# Table of crystals of three elements with density and volume per atom

We calculate density and volume per atom for 9 crystals of three elements with SevenNet-l3i5+D3(BJ), running SevenNet, and list the results below. The mean atomic mass follows from the formula of each crystal and is no output of the calculations.

| crystal | structure | density (g/cm³) | volume per atom (Å³) | mean atomic mass (u) |
|---|---|---|---|---|
| Cs3I2Br | C2/m | 4.50 | 45.0 | 122.1 |
| Si5GeN8 | I-4 | 3.92 | 9.8 | 23.2 |
| NbNO | I4_1md | 5.08 | 13.4 | 41.0 |
| Na3AuO | Pm-3m | 5.03 | 18.6 | 56.4 |
| Al3BP4 | P-43m | 2.60 | 17.2 | 27.0 |
| MgZnO2 | Cmmm | 4.02 | 12.6 | 30.4 |
| SiGe5Sn2 | Aem2 | 5.24 | 24.9 | 78.6 |
| HfI2F2 | Cmmm | 5.02 | 31.1 | 94.1 |
| W2MoS6 | Cm | 7.01 | 17.3 | 72.9 |

The volume per atom spans from 9.8 Å³ for Si5GeN8 to 45.0 Å³ for Cs3I2Br. The volume per atom and the mean atomic mass tend to rise together here: a larger volume per atom usually comes with a higher mean atomic mass. Na3AuO and W2MoS6 do not fit the tendency. With the larger volume per atom (18.6 Å³ against 17.3 Å³), Na3AuO still has the lower mean atomic mass (56.4 u against 72.9 u).